### Calculated density, mean nearest-neighbour distance and formation energy of crystals of space group Cm

Calculated values of density, mean nearest-neighbour distance and formation energy are reported here for 10 crystals of space group Cm. All calculations used PET-OMAD-S as implemented in UPET.

| crystal | density (g/cm³) | mean nearest-neighbour distance (Å) | formation energy (eV/atom) |
|---|---|---|---|
| Ga2SbAs2P | 5.2 | 2.41 | -0.04 |
| Ge2Sb2Se5 | 5.7 | 2.66 | -0.22 |
| Pb2Bi2Te5 | 7.8 | 3.06 | -0.23 |
| Ga4SbAs3 | 5.4 | 2.47 | -0.25 |
| Zn3CdHgTe5 | 6.3 | 2.67 | -0.34 |
| Zn4Te3S | 5.5 | 2.48 | -0.47 |
| MgSi2SnN4 | 4.4 | 1.84 | -0.80 |
| Nb3AsP2 | 7.1 | 2.53 | -0.98 |
| Sc2Al3Ga2N7 | 5.1 | 2.03 | -1.17 |
| HfTi5C3N3 | 6.9 | 2.11 | -1.48 |

Pb2Bi2Te5 has the largest mean nearest-neighbour distance, at 3.06 Å. MgSi2SnN4 has the smallest, at 1.84 Å. A higher density mostly goes with a larger mean nearest-neighbour distance in this table. The tendency does not hold for HfTi5C3N3 compared with Zn4Te3S. With density values of 6.9 g/cm³ and 5.5 g/cm³, their mean nearest-neighbour distances are 2.11 Å and 2.48 Å, so the mean nearest-neighbour distance of HfTi5C3N3 is smaller.